For 9 crystals that contain iron, the table gives the maximum atomic spin moment, volume per atom, degree of spin polarisation near the Fermi level and density calculated with PBEsol in VASP.

\begin{tabular}{lrrrr}
\hline
crystal & max. spin moment of an atom (μB) & volume per atom (Å³) & degree of spin polarisation (\%) & density (g/cm³) \\
\hline
Fe5Co4Pd (P4/m) & 2.738 & 11.440 & 70.0 & 9.0 \\
Fe2Ni3Pd3 (Pm) & 2.755 & 12.326 & 63.8 & 10.2 \\
Fe3Co2Ni (P-3m1) & 2.660 & 10.956 & 76.4 & 8.7 \\
Mn2Fe2Ni (I4mm) & 2.476 & 10.959 & 19.2 & 8.5 \\
KLaTaFeO6 (F-43m) & 3.824 & 12.336 & 7.2 & 6.9 \\
FeCoNi2B2 (Fmm2) & 1.764 & 8.505 & 35.5 & 8.3 \\
Fe2Ni3 (R-3m) & 2.433 & 10.711 & 49.6 & 8.9 \\
GaFe2N (P2\_1) & 1.608 & 10.377 & 55.2 & 7.8 \\
MnFeNi3Pd3 (Pmmm) & 3.679 & 12.528 & 38.6 & 10.0 \\
\hline
\end{tabular}

Where the volume per atom is larger, the maximum atomic spin moment tends to be larger too. Not every pair follows this. For Mn2Fe2Ni, the volume per atom is larger than for Fe3Co2Ni (10.959 Å³ against 10.956 Å³), but the maximum atomic spin moment is smaller (2.476 μB against 2.660 μB).